Calculated formation energy and net spin moment per atom of crystals of space group C2

This table collects calculated formation energy and net spin moment per atom for 11 crystals of space group C2, obtained with PBE+U as implemented in VASP 6.6.1. No calculation is needed for the mean atomic mass, which is determined by the formula.

| crystal | formation energy (eV/atom) | net moment per atom (μB) | mean atomic mass (u) |
|---|---|---|---|
| NiAu10Pb3O12 | -0.61 | 0.08 | 109.31 |
| SrCr2Bi2O7 | -2.02 | 0.00 | 60.13 |
| La8CoNi3O17 | -3.01 | 0.17 | 55.80 |
| Ba2CoSO6 | -2.16 | 0.30 | 46.16 |
| Sr8VGe2O14 | -2.95 | 0.04 | 44.85 |
| YFe2O4 | -2.48 | 0.00 | 37.80 |
| Mg2Nb2Cr2O9 | -2.76 | 0.53 | 32.16 |
| SrFe2C2O7 | -2.00 | 0.00 | 27.94 |
| LaCo3B4O12 | -2.36 | 0.20 | 27.55 |
| LiV2GaO7 | -2.35 | 0.00 | 26.41 |
| MgV2C4O12 | -2.13 | 0.21 | 19.27 |

Averaged over the 3 crystals that contain strontium, the net spin moment per atom is 0.01 μB, compared with 0.19 μB for the rest. No clear connection between formation energy and net spin moment per atom appears in these data.

Whether every crystal listed here can actually be made is not something these calculations reveal, and some are known only on paper.